## Computed band gaps for crystals of three elements

The table below lists the band gaps of 11 crystals of three elements, as calculated with HSE06+D3(BJ) in VASP. The calculations were performed on structures that had been relaxed beforehand with r2SCAN+D3(BJ). The values of mean atomic mass were taken from the formulas and are not outputs of the calculations.

| crystal | structure | band gap (eV) | mean atomic mass (u) |
|---|---|---|---|
| AlIn7S8 | Cm | 1.9 | 68.0 |
| AsTeI | P3m1 | 1.4 | 109.8 |
| P8TeSe11 | P1 | 2.3 | 62.2 |
| BiTeI | P3m1 | 1.7 | 154.5 |
| SbTeI | P3m1 | 1.2 | 125.4 |
| HfPtTe4 | P2/m | 0.0 | 147.3 |
| Nb4TeS7 | P3m1 | 0.0 | 60.3 |
| Ge3Bi2O9 | P6_3/m | 4.5 | 55.7 |
| Sb2AsTe2 | C2/m | 0.0 | 114.7 |
| VSb2S6 | R3 | 0.0 | 54.1 |
| TaSnSe4 | P-3m1 | 0.0 | 102.6 |

Substituting one element by its heavier group neighbours does not change the band gap monotonically (AsTeI 1.4 eV, SbTeI 1.2 eV, BiTeI 1.7 eV). Within this set of crystals, the mean atomic mass shows no evident dependence on the band gap.